## Calculated estimated Vickers hardness, band gap and Poisson's ratio of crystals that contain phosphorus

Using VASP at the r2SCAN level, the estimated Vickers hardness, band gap and Poisson's ratio were computed for 18 crystals that contain phosphorus, and the table below reports them. The mean atomic mass listed here is derived from the formula, not computed by the workflow. Some of these crystals exist only on paper, and calculations like these cannot show whether all of them can be made.

| crystal | structure | mean atomic mass (u) | estimated Vickers hardness (GPa) | band gap (eV) | Poisson's ratio |
|---|---|---|---|---|---|
| In2BAsP2 | P3m1 | 62.9 | 3 | 0.00 | 0.374 |
| Al3AsPN | P3m1 | 33.5 | 7 | 0.00 | 0.301 |
| In2PN | P-4m2 | 68.7 | 6 | 0.00 | 0.317 |
| In3P2N | P3m1 | 70.1 | 5 | 0.00 | 0.311 |
| In4SbAsP2 | P-42m | 89.7 | 4 | 0.17 | 0.286 |
| In4As3P | Amm2 | 89.4 | 5 | 0.27 | 0.285 |
| In2AsP | P-4m2 | 83.9 | 5 | 0.52 | 0.283 |
| Ga2BAsP2 | I-4m2 | 47.9 | 10 | 0.69 | 0.225 |
| Al4SbAs2P | P-42m | 51.3 | 6 | 0.95 | 0.255 |
| InP | zinc blende | 72.9 | 5 | 1.04 | 0.280 |
| GaIn3P4 | Pm | 67.3 | 6 | 1.06 | 0.273 |
| GaInP2 | R3m | 61.6 | 6 | 1.08 | 0.261 |
| AlGaIn2As2P2 | Fmm2 | 67.3 | 6 | 1.18 | 0.268 |
| Al4Sb3P | P-43m | 63.0 | 5 | 1.18 | 0.261 |
| BP | wurtzite | 20.9 | 27 | 1.20 | 0.116 |
| Ga4As3P | Pmm2 | 66.8 | 8 | 1.23 | 0.228 |
| Al2GaInP4 | P-4m2 | 45.3 | 7 | 1.89 | 0.261 |
| Al4AsP3 | Pm | 34.5 | 7 | 2.10 | 0.263 |

- Across the table, crystals with a higher Poisson's ratio mostly have a smaller band gap, although the link is not strict.
- One exception is Al4AsP3 compared with Ga2BAsP2. Although the Poisson's ratio of Al4AsP3 is higher, at 0.263 against 0.225, its band gap of 2.10 eV is larger than the 0.69 eV of Ga2BAsP2.
- Another case that does not follow the tendency involves AlGaIn2As2P2 and Al4SbAs2P. The Poisson's ratio of AlGaIn2As2P2 is higher (0.268 against 0.255), but its band gap of 1.18 eV is larger than that of Al4SbAs2P, which is 0.95 eV.
- If the crystals that contain indium are taken separately, their 11 values of Poisson's ratio average 0.291, whereas the others average 0.236.